**Crystals of two elements: band gap, volume per atom and density**

All the values in the table below come from calculations, not measurements: PBE+SOC in the unnamed code was used to work out the band gap, volume per atom and density of 12 crystals of two elements.

```json
[
  {"crystal": "MgSe (rock salt)", "band gap (eV)": 1.6, "volume per atom (Å³)": 20.9, "density (g/cm³)": 4.10},
  {"crystal": "BaTe (rock salt)", "band gap (eV)": 1.4, "volume per atom (Å³)": 44.1, "density (g/cm³)": 4.99},
  {"crystal": "KBr (rock salt)", "band gap (eV)": 4.2, "volume per atom (Å³)": 37.6, "density (g/cm³)": 2.62},
  {"crystal": "HfB2 (P6/mmm)", "band gap (eV)": 0.0, "volume per atom (Å³)": 9.9, "density (g/cm³)": 11.14},
  {"crystal": "ZrO2 (P4_2/nmc)", "band gap (eV)": 4.1, "volume per atom (Å³)": 11.5, "density (g/cm³)": 5.91},
  {"crystal": "SrO (zinc blende)", "band gap (eV)": 2.5, "volume per atom (Å³)": 22.1, "density (g/cm³)": 3.89},
  {"crystal": "MnO2 (CdI2 type)", "band gap (eV)": 2.1, "volume per atom (Å³)": 13.6, "density (g/cm³)": 3.55},
  {"crystal": "TiAu (Pmma)", "band gap (eV)": 0.0, "volume per atom (Å³)": 16.9, "density (g/cm³)": 12.05},
  {"crystal": "BAs (zinc blende)", "band gap (eV)": 1.1, "volume per atom (Å³)": 13.9, "density (g/cm³)": 5.12},
  {"crystal": "CdS (zinc blende)", "band gap (eV)": 1.0, "volume per atom (Å³)": 26.0, "density (g/cm³)": 4.61},
  {"crystal": "ZrB2 (P6/mmm)", "band gap (eV)": 0.0, "volume per atom (Å³)": 10.3, "density (g/cm³)": 6.07},
  {"crystal": "CuI (zinc blende)", "band gap (eV)": 0.9, "volume per atom (Å³)": 28.1, "density (g/cm³)": 5.63}
]
```

Among the crystals in the table, 3 contain oxygen. Their mean band gap is 2.9 eV, whereas the mean for the others is 1.1 eV. In most cases, a crystal whose band gap is larger has a lower density. Compare ZrO2 with CdS. Although ZrO2 has the larger band gap of the two (4.1 eV and 1.0 eV), its density of 5.91 g/cm³ is higher than the 4.61 g/cm³ of CdS.